Using PBE0 in VASP, we calculated the band gaps of 9 crystals with the rock-salt structure, and the results are collected in the table below. Before any of these values were calculated, the structures were relaxed using PBEsol. Unlike the other columns, the mean atomic mass was not calculated but simply read off the chemical formula.

| crystal | mean atomic mass (u) | band gap (eV) |
|---|---|---|
| AgCl | 71.7 | 3.13 |
| PbSe | 143.1 | 1.35 |
| SrTe | 107.6 | 3.05 |
| MgO | 20.2 | 7.14 |
| TlCl | 119.9 | 3.65 |
| MgSe | 51.6 | 3.40 |
| KCl | 37.3 | 7.34 |
| MgS | 28.2 | 4.57 |
| CaSe | 59.5 | 3.63 |

A higher mean atomic mass tends to go with a smaller band gap in this table. The comparison of TlCl with AgCl goes against the trend. With 119.9 u to 71.7 u, TlCl has the higher mean atomic mass, but with 3.65 eV to 3.13 eV, its band gap is the larger of the two. The series MgO 7.14 eV, MgS 4.57 eV, MgSe 3.40 eV shows the band gap decreasing steadily as one element is swapped for the next one down its group.